### Sheets that contain bromine: energy above the bulk, mean nearest-neighbour distance and net spin moment per atom

I calculated the energy above the bulk, mean nearest-neighbour distance and net spin moment per atom for 7 sheets that contain bromine with PBE+D3(BJ), using GPAW 26.7.0, and list the results below.

```
crystal,form,energy above the bulk (J/m²),mean nearest-neighbour distance (Å),net moment per atom (μB)
NiBr2,single layer,0.248,2.5348,0.667
TiIrBr6,single layer,0.253,2.5179,0.125
TiBr3,2 layers,0.260,2.5450,0.250
NiBrCl,2 layers,0.265,2.4450,0.667
Fe2PBr,3 layers,0.561,2.3547,1.153
VAsBr,2 layers,0.696,2.5169,0.197
VPBr,4 layers,0.708,2.4210,0.138
```

In this set, knowing the net spin moment per atom of a crystal tells little about its mean nearest-neighbour distance. Fe2PBr has the largest net spin moment per atom in the table, at 1.153 μB, and TiIrBr6 the smallest, at 0.125 μB.